**Mean nearest-neighbour distance, elastic constant C11, elastic constant C44 and elastic constant C12 calculated for crystals that contain titanium**

The table below lists the mean nearest-neighbour distance, elastic constant C11, elastic constant C44 and elastic constant C12 of 6 crystals that contain titanium, all calculated with MEAM in LAMMPS.

| crystal | structure | mean nearest-neighbour distance (Å) | C11 (GPa) | C44 (GPa) | C12 (GPa) |
|---|---|---|---|---|---|
| Ti7V | P-6m2 | 2.8526 | 162.4 | 42 | 93 |
| TiNi | CsCl type | 2.5700 | 186.8 | 81 | 120 |
| TiNi3 | Cu3Au type | 2.5690 | 233.6 | 99 | 134 |
| Ti5Co11 | P4mm | 2.5072 | 247.6 | 103 | 144 |
| TiAl2Ni3 | P-3m1 | 2.4735 | 274.5 | 47 | 125 |
| TiN | rock salt | 2.1195 | 616.4 | 167 | 141 |

On the whole, the elastic constant C12 was higher where the elastic constant C44 was higher, although the tendency was not strict. Comparing TiNi with TiAl2Ni3 went against the tendency: the elastic constant C44 of TiNi was higher (81 GPa against 47 GPa), yet its elastic constant C12 was lower (120 GPa against 125 GPa).